## Crystals that contain selenium: effective hole mass, mean nearest-neighbour distance and band gap

The table below lists the effective hole mass, mean nearest-neighbour distance and band gap of 15 crystals that contain selenium, all calculated with r2SCAN in GPAW 26.7.0.

| crystal | hole mass (mₑ) | mean nearest-neighbour distance (Å) | band gap (eV) |
|---|---|---|---|
| SrSe (rock salt) | 0.47 | 3.136 | 2.69 |
| Na6B2Se5S (P1) | 1.59 | 2.347 | 2.51 |
| NaLi3TiSe4 (P-43m) | 1.55 | 2.515 | 2.48 |
| Zn4TeSe3 (P-43m) | 0.26 | 2.484 | 1.62 |
| SrMgSe2 (P4/mmm) | 0.38 | 2.976 | 1.60 |
| ScCuSeS (Pmm2) | 1.16 | 2.386 | 1.36 |
| NbAg3Te3Se (R3m) | 0.46 | 2.617 | 1.16 |
| Ga4SiGeSe2 (I-4) | 0.17 | 2.441 | 1.16 |
| ZnCd3Se4 (Pm) | 0.30 | 2.552 | 1.14 |
| NbAu3Te3Se (R3m) | 0.31 | 2.619 | 1.13 |
| VCu3Se2S2 (Cmm2) | 0.63 | 2.271 | 1.04 |
| Mg2Hg2SeS3 (P3m1) | 0.34 | 2.519 | 0.97 |
| GaInTeSe (Ima2) | 0.31 | 2.822 | 0.68 |
| Ga2In2Te3Se (Fmm2) | 0.33 | 2.853 | 0.44 |
| ZnCdHgSe3 (P3m1) | 0.15 | 2.556 | 0.43 |

For these crystals, the effective hole mass does not follow the mean nearest-neighbour distance in any obvious way. NaLi3TiSe4 and Zn4TeSe3 have nearly the same mean nearest-neighbour distance (2.515 Å and 2.484 Å), but their effective hole masses are clearly different (1.55 mₑ and 0.26 mₑ).